Mean nearest-neighbour distance and surface energy of films with (0001) faces that contain cobalt

The following table contains calculated mean nearest-neighbour distance and surface energy for 7 films with (0001) faces that contain cobalt. The calculations used MEAM as implemented in LAMMPS.

```
crystal         crystal structure    film  mean nearest-neighbour distance (Å)  surface energy (J/m²)
FeCo2(0001)             CdI2 type  18.5 Å                                 2.49                  1.907
CoNi2(0001)             CdI2 type  18.0 Å                                 2.47                  1.579
CoNi3(0001)              P6_3/mmc   8.0 Å                                 2.46                  1.610
Co(0001)                      hcp   6.0 Å                                 2.46                  2.101
Fe4CoNi2(0001)               R-3m  17.2 Å                                 2.42                  2.377
CoCu2(0001)                 P-3m1   6.3 Å                                 2.53                  1.241
Fe4Co(0001)                  R-3m   4.1 Å                                 2.36                  2.806
```

The surface energy tends to fall as the mean nearest-neighbour distance rises across the table. Contrary to this tendency, the surface energy of FeCo2(0001) (1.907 J/m²) is higher than that of CoNi2(0001) (1.579 J/m²), even though the mean nearest-neighbour distance of FeCo2(0001) (2.49 Å) is larger than that of CoNi2(0001) (2.47 Å). The 3 crystals in the table that contain iron differ in mean surface energy from the others: 2.363 J/m² compared with 1.633 J/m². Of the crystals listed, Fe4Co(0001) has the highest surface energy (2.806 J/m²) and CoCu2(0001) the lowest (1.241 J/m²).